Each row gives one of 9 crystals that contain oxygen, with the density, minimum direct gap and mean nearest-neighbour distance calculated with PBE+U in GPAW.

\begin{tabular}{lrrrr}
\hline
crystal & structure & density (g/cm³) & minimum direct gap (eV) & mean nearest-neighbour distance (Å) \\
\hline
SrHfO3 & cubic perovskite & 7.27 & 4.040 & 2.2502 \\
LuInCu2O4 & P-3m1 & 6.81 & 1.382 & 1.9530 \\
ZnO & rock salt & 6.68 & 2.026 & 2.1630 \\
TaNbO5 & Pm & 5.96 & 2.479 & 1.9282 \\
AlInCu2O4 & P2/m & 5.64 & 1.296 & 1.9210 \\
SrTiO3 & cubic perovskite & 4.97 & 2.208 & 2.1345 \\
AlCuO2 & R-3m & 4.89 & 3.296 & 1.9034 \\
MoTeO6 & P4mm & 4.78 & 1.331 & 1.8552 \\
K3Cr2AgO8 & P-3m1 & 3.23 & 2.588 & 1.9440 \\
\hline
\end{tabular}

Crystals with a larger mean nearest-neighbour distance tend to have a higher density, though not in every case. SrTiO3 runs against this: its mean nearest-neighbour distance is larger than that of TaNbO5 (2.1345 Å against 1.9282 Å), yet its density is lower (4.97 g/cm³ against 5.96 g/cm³). With almost equal mean nearest-neighbour distance, 1.9530 Å for LuInCu2O4 and 1.9440 Å for K3Cr2AgO8, the two differ clearly in density: 6.81 g/cm³ against 3.23 g/cm³. Of the crystals listed, SrHfO3 has the largest mean nearest-neighbour distance, at 2.2502 Å, and MoTeO6 the smallest, at 1.8552 Å.